## Crystals with the antifluorite structure: shear modulus, Poisson's ratio and lattice parameter a

For 14 crystals with the antifluorite structure, shear modulus, Poisson's ratio and lattice parameter a were calculated with LDA, using SIESTA 5.4.2. The results are collected below.

| crystal | shear modulus (GPa) | Poisson's ratio | a (Å) |
|---|---|---|---|
| Li2O | 74 | 0.17 | 4.5245 |
| Ru2P | 62 | 0.40 | 5.4676 |
| Ir2P | 110 | 0.35 | 5.5138 |
| Al2Ru | 42 | 0.36 | 5.7659 |
| Ga2Pd | 19 | 0.42 | 5.8577 |
| Li2Se | 29 | 0.20 | 5.8877 |
| Al2Au | 45 | 0.34 | 5.9690 |
| Ga2Au | 17 | 0.42 | 6.0468 |
| Mg2Cu | 10 | 0.40 | 6.1359 |
| Mg2Pd | 21 | 0.35 | 6.1890 |
| In2Pd | 28 | 0.37 | 6.3098 |
| In2Au | 23 | 0.38 | 6.4657 |
| In2Cd | 6 | 0.45 | 6.7427 |
| Mg2Pb | 26 | 0.24 | 6.7865 |

A higher Poisson's ratio tends to come with a lower shear modulus. Compare Ru2P and Mg2Pd. With 0.40, the Poisson's ratio of Ru2P is higher than the 0.35 of Mg2Pd, yet its shear modulus, 62 GPa, is higher than 21 GPa.

A further case is Ir2P against Li2Se. Although Ir2P has the higher Poisson's ratio (0.35 versus 0.20), its shear modulus is higher, at 110 GPa compared with 29 GPa for Li2Se. In2Cd has the highest Poisson's ratio in the table (0.45), and Li2O has the lowest Poisson's ratio (0.17). In Al2Au 0.34, Ga2Au 0.42, In2Au 0.38, the Poisson's ratio does not follow a single direction along the group.